Comparing densities of states near the Fermi level among crystals that contain nitrogen

The table summarizes PW91 results from FLEUR for the densities of states near the Fermi level of 9 crystals that contain nitrogen. We used crystal structures relaxed earlier with PBE. Only the mean atomic mass is not computed here. It is fixed by the formula of each crystal.

```
crystal,mean atomic mass (u),DOS within 0.2 eV of the Fermi level (states/eV per atom)
Ta2NbN3 (P-6),82.8,0.1
NbN (NiAs type),53.5,0.2
ZrHf4CN4 (R3m),87.3,0.3
ZrHfCN (P3m1),73.9,0.3
HfTaN2 (P-6m2),96.9,0.3
HfTi2CN2 (P-3m1),52.4,0.3
Zr2Ti3N5 (R-3m),39.6,0.4
HfVN2 (P-6m2),64.4,0.5
WN (wurtzite),98.9,0.7
```

Of all entries, WN shows the highest density of states near the Fermi level, 0.7 states/eV per atom, and Ta2NbN3 the lowest, 0.1 states/eV per atom. We find no consistent pattern linking the mean atomic mass to the density of states near the Fermi level in this table.